### Density of states near the Fermi level, mean nearest-neighbour distance and maximum atomic spin moment calculated for films that contain nickel

Calculated values of the density of states near the Fermi level, mean nearest-neighbour distance and maximum atomic spin moment are reported for 9 films that contain nickel. All calculations were performed with VASP at the PBE level.

\begin{tabular}{lrrrrr}
\hline
crystal & crystal structure & film & DOS within 0.2 eV of the Fermi level (states/eV per atom) & mean nearest-neighbour distance (Å) & max. spin moment of an atom (μB) \\
\hline
BeFeNi2(110) & P4/mmm & 3.6 Å & 0.87 & 2.2489 & 2.9 \\
CoNiPd(11-20) & P3m1 & 5.3 Å & 1.25 & 2.4187 & 2.0 \\
Co5Ni2(111) & – & 14 Å, Ni at the surface & 1.25 & 2.4720 & 1.7 \\
ZnFeNiSn(110) & P4mm & 8.6 Å & 0.56 & 2.5291 & 2.7 \\
FeNi2Pt(11-20) & P-6m2 & 7.9 Å & 1.12 & 2.4697 & 3.0 \\
Al2CoNi(001) & Cmcm & 6.1 Å & 0.58 & 2.4497 & 0.0 \\
Ni2Ag3(001) & – & 10 Å, Ni at the surface & 1.65 & 2.7024 & 0.6 \\
FeNi2(110) & I4/mmm & 8.9 Å & 0.95 & 2.4710 & 3.0 \\
NiO(001) & – & 8 Å, Ni at the surface & 0.54 & 2.0816 & 1.5 \\
\hline
\end{tabular}

Within this table, the mean nearest-neighbour distance shows no systematic dependence on the maximum atomic spin moment. Averaged over the 4 crystals that contain iron, the maximum atomic spin moment amounts to 2.9 μB. The average over the rest of the table is 1.2 μB.